### Table of maximum gap near the Fermi level and change in volume per atom for zinc-doped crystals

Each row is one of 10 zinc-doped crystals. The columns hold the maximum gap near the Fermi level and change in volume per atom. We calculated them in VASP 6.6.1 with PBEsol.

```
crystal    crystal structure                                                               defect  max. gap near the Fermi level (eV)  change in volume (%)
GaAlN2                  C222  Zn-doped, −1.5% biaxial strain in the (110) plane, cell of 32 atoms                                 2.6                 0.626
GaAl3N4                 P3m1                                           Zn-doped, cell of 32 atoms                                 3.1                 0.219
MgO                rock salt                                           Zn-doped, cell of 54 atoms                                 4.3                 0.166
Al2CdS4                  I-4                                           Zn-doped, cell of 35 atoms                                 2.6                 0.120
AlP                    I-4m2    Zn-doped, −2% biaxial strain in the (001) plane, cell of 32 atoms                                 1.2                -0.070
GaIn2P3                 P3m1                                           Zn-doped, cell of 36 atoms                                 0.5                -0.334
Al3Ga2P4N                 Cm                                           Zn-doped, cell of 30 atoms                                 0.8                -0.384
GaInN2                   R3m                                           Zn-doped, cell of 28 atoms                                 0.3                -2.197
GaInCu2O4              P-3m1                                           Zn-doped, cell of 32 atoms                                 0.8                -2.516
FeSbO3                   R3c                                           Zn-doped, cell of 30 atoms                                 0.2                -5.291
```

- The largest change in volume per atom belongs to Zn-doped GaAlN2 (0.626 %). The smallest change in volume per atom belongs to Zn-doped FeSbO3 (-5.291 %).
- Compare the maximum gap near the Fermi level with the change in volume per atom. On the whole, a larger maximum gap near the Fermi level comes with a larger change in volume per atom.
- Take Zn-doped MgO and Zn-doped GaAlN2. The maximum gap near the Fermi level of Zn-doped MgO is larger, 4.3 eV against 2.6 eV. But its change in volume per atom is smaller, 0.166 % against 0.626 %.
- Among the crystals that contain oxygen, 3 in all, the mean change in volume per atom is -2.547 %. Among the others it is -0.289 %.